Results for crystals that contain bismuth: band gaps

Using PySCF with PBE0, we computed the band gaps of 8 crystals that contain bismuth. The table gives the values. The crystal structures had been relaxed with PBEsol before these calculations. We did not compute the mean atomic mass. It was obtained from the chemical formula.

```json
[
  {"crystal": "ScBiO3 (P3m1)", "band gap (eV)": 3.01, "mean atomic mass (u)": 60},
  {"crystal": "Ca2BiI (P3m1)", "band gap (eV)": 2.69, "mean atomic mass (u)": 104},
  {"crystal": "K2BiSbS4 (C2/m)", "band gap (eV)": 2.36, "mean atomic mass (u)": 67},
  {"crystal": "TiCoBi (half-Heusler)", "band gap (eV)": 1.97, "mean atomic mass (u)": 105},
  {"crystal": "Al4Bi3As (P-4m2)", "band gap (eV)": 1.30, "mean atomic mass (u)": 101},
  {"crystal": "Li5BiO (F-43m)", "band gap (eV)": 1.25, "mean atomic mass (u)": 37},
  {"crystal": "Li3Bi (Fm-3m)", "band gap (eV)": 1.23, "mean atomic mass (u)": 57},
  {"crystal": "BiSb (P2/c)", "band gap (eV)": 0.00, "mean atomic mass (u)": 165}
]
```

The largest band gap in the table was found for ScBiO3, at 3.01 eV. The smallest band gap was that of BiSb, at 0.00 eV. We found no clear connection between the band gap and the mean atomic mass of these crystals.